## Calculated change in volume per atom and distance to the site's neighbours of point defects in crystals that contain nickel

Listed below are the change in volume per atom and distance to the site's neighbours of 14 point defects in crystals that contain nickel, as calculated with MEAM in LAMMPS.

```
crystal	crystal structure	defect	change in volume (%)	mean distance to neighbours (Å)
Fe2Ni3	R-3m	4.76% Mn	0.375	2.5149
MnCo4Ni3	P-4m2	12.5% Fe	0.572	2.5160
Fe3Ni2	P4/mmm	12.5% Co	-0.068	2.5435
MnFe3Ni12	P4/mmm	8.33% Co	-0.063	2.5164
Fe2Ni	I4/mmm	25% Cr, −2% biaxial strain in the (001) plane	0.366	2.5299
MnFe2Ni9	P4/mmm	11.1% Co	0.017	2.5154
Fe2CoNi2	Cm	7.14% Mn	0.055	2.5312
Fe4Co3Ni	Im-3m	Mn-doped, cell of 32 atoms	0.191	2.4878
AlNi	R-3m	Co-doped, cell of 32 atoms	0.293	2.6522
Ni	fcc	12.5% Mn	1.642	2.5036
MnNi3	Cu3Au type	Cr-doped, cell of 32 atoms	-0.186	2.5138
FeNi3	Cu3Au type	Mn-doped, cell of 32 atoms	0.151	2.5054
MnFe3Ni4	I4/mmm	8.33% Cr	-0.095	2.5314
MnNi	CsCl type	Co-doped, cell of 32 atoms	-0.242	2.4673
```

At the top end of the distance to the site's neighbours range stands Co-doped AlNi with 2.6522 Å. The bottom end is Co-doped MnNi with 2.4673 Å. Sorting the entries by change in volume per atom does not put them in any recognisable order of distance to the site's neighbours.